**Values of minimum optical phonon frequency and shear modulus for crystals of space group P2_1**

The table lists the minimum optical phonon frequency and shear modulus of 9 crystals of space group P2_1, calculated with PET-OMat-S in UPET 0.3.1.

\begin{tabular}{lrr}
\hline
crystal & min. optical phonon at Γ (cm⁻¹) & shear modulus (GPa) \\
\hline
VMnSi2 & 163.34 & 101.01 \\
CoRuSiGe & 129.05 & 76.28 \\
NiMoSi2 & 122.89 & 71.92 \\
AlGaInN3 & 119.20 & 91.94 \\
RuMoGe2 & 90.22 & 77.03 \\
CoIrSi2 & 86.44 & 80.08 \\
CoPtSi2 & 78.06 & 38.72 \\
NiPtSiGe & 56.40 & 45.16 \\
Ni2Sb2PCl & 43.93 & 31.58 \\
\hline
\end{tabular}

In the table, the highest minimum optical phonon frequency belongs to VMnSi2 (163.34 cm⁻¹) and the lowest minimum optical phonon frequency to Ni2Sb2PCl (43.93 cm⁻¹). On the whole, the shear modulus rises with the minimum optical phonon frequency, though not in every case. An exception is NiMoSi2: its minimum optical phonon frequency is higher than that of CoIrSi2 (122.89 cm⁻¹ against 86.44 cm⁻¹), yet its shear modulus is lower (71.92 GPa against 80.08 GPa).

Whether every one of these crystals can be made is not settled by such calculations. Some exist only on paper.